Calculated with PET-OMat-S+D3(BJ) in UPET, the substitution energy, distance to the site's neighbours and change in volume per atom of 9 point defects in crystals that contain strontium are collected in the table below.

```
crystal     crystal structure                                                                defect  substitution energy (eV)  mean distance to neighbours (Å)  change in volume (%)
SrLaAlO4                 I4mm                                            Hg-doped, cell of 35 atoms                      9.95                            2.232                 5.585
SrZrO3                   Imma                                            Bi-doped, cell of 30 atoms                      8.02                            2.222                 2.384
SrF2                   I4/mmm  Pb-doped, −2.25% biaxial strain in the (001) plane, cell of 24 atoms                      4.80                            2.529                 0.639
Sr2GeS4                P2_1/m                                            Pb-doped, cell of 28 atoms                      3.54                            3.007                 0.008
SrSe                rock salt                                            As-doped, cell of 32 atoms                      2.69                            3.071                 0.764
SrHfSb2Te2               P4mm                                            In-doped, cell of 24 atoms                      0.41                            3.017                 0.792
Sr                        fcc                                            Ba-doped, cell of 27 atoms                      0.02                            4.222                 0.614
SrSi2                  P4_332                                            Ge-doped, cell of 24 atoms                     -0.07                            2.431                 0.668
SrTiO3       cubic perovskite                                            Zr-doped, cell of 35 atoms                     -0.43                            2.056                 2.649
```

- Where the distance to the site's neighbours is larger, the change in volume per atom tends to be smaller.
- Not every pair follows this. For As-doped SrSe, the distance to the site's neighbours is larger than for Pb-doped SrF2 (3.071 Å against 2.529 Å), but the change in volume per atom is larger (0.764 % against 0.639 %).
- Of all entries, Ba-doped Sr has the largest distance to the site's neighbours, at 4.222 Å, and Zr-doped SrTiO3 the smallest, at 2.056 Å.
- The 3 crystals that contain oxygen have a mean distance to the site's neighbours of 2.170 Å, the others one of 3.046 Å.